The table contains 6 crystals with the diamond structure. For each crystal it shows the density and lattice parameter a, calculated with BLYP in VASP 6.6.1.

| crystal | density (g/cm³) | a (Å) |
|---|---|---|
| As | 4.0 | 6.274 |
| V | 4.3 | 5.420 |
| Fe | 6.2 | 4.932 |
| Be | 1.0 | 4.974 |
| B | 2.1 | 4.088 |
| Se | 3.8 | 6.497 |

Knowing the lattice parameter a of a crystal in this table does not tell us much about its density. The lattice parameter a is largest for Se, at 6.497 Å, and smallest for B, at 4.088 Å. Although Fe and Be are almost equal in lattice parameter a (4.932 Å, 4.974 Å), they differ clearly in density (6.2 g/cm³, 1.0 g/cm³).